For 19 films with (11-20) faces, the minimum direct gap, electron affinity and ionisation energy were calculated with PBE+D3, using CP2K. The results are given in the following table. The structures used were those relaxed previously with PBEsol, a separate method.

```
crystal             crystal structure             film  minimum direct gap (eV)  electron affinity (eV)  ionisation energy (eV)
AlInO3(11-20)                     R3c            5.2 Å                    1.670                    4.87                    6.54
Al2SbAs(11-20)                   P3m1            6.3 Å                    0.854                    4.59                    5.12
MgGeAsP(11-20)                    R3m            8.0 Å                    0.452                    4.54                    4.95
InAlN2(11-20)                    P3m1            5.0 Å                    0.763                    4.36                    5.13
CsBrF6(11-20)                     R-3            4.0 Å                    3.746                    4.36                    8.11
CdHgTeSe(11-20)                   R3m            8.9 Å                    1.034                    4.14                    5.17
Cd2TeSe(11-20)                    R3m            8.9 Å                    1.424                    4.02                    5.45
Ga3Sb2As(11-20)                  P3m1            8.5 Å                    0.950                    3.91                    4.61
GaIn4As2P3(11-20)                 R3m            8.3 Å                    1.190                    3.91                    5.10
AlInAsP(11-20)                   P3m1            8.1 Å                    1.722                    3.91                    5.40
Mg2ZnO3(11-20)                  P-3m1            4.5 Å                    0.392                    3.82                    4.17
Al2AsP(11-20)                     R3m            3.9 Å                    2.225                    3.70                    5.82
Ge3Sn(11-20)                      R3m  6.3 Å, H-capped                    1.431                    3.63                    4.69
Si3GeSn2(11-20)                  P3m1  8.3 Å, H-capped                    1.232                    3.41                    4.64
SiGe2Sn(11-20)                    R3m  6.2 Å, H-capped                    1.436                    3.38                    4.70
Al2GaN3(11-20)                   P3m1            9.4 Å                    2.277                    3.36                    5.63
Zn3Cd2Te2S3(11-20)                R3m            4.1 Å                    2.554                    3.20                    5.76
SiGe3Sn2(11-20)                  P3m1  4.2 Å, H-capped                    2.005                    2.85                    4.68
LaAlO3(11-20)                    R-3c            5.4 Å                    3.890                    2.04                    5.82
```

In general, the minimum direct gap is larger where the ionisation energy is higher. CdHgTeSe(11-20) and SiGe3Sn2(11-20) do not follow the tendency. The ionisation energy is 5.17 eV for CdHgTeSe(11-20) and 4.68 eV for SiGe3Sn2(11-20), so higher for CdHgTeSe(11-20), while the minimum direct gap of CdHgTeSe(11-20) (1.034 eV) is smaller than that of SiGe3Sn2(11-20) (2.005 eV). Among these crystals the minimum direct gap is largest for LaAlO3(11-20) (3.890 eV) and smallest for Mg2ZnO3(11-20) (0.392 eV).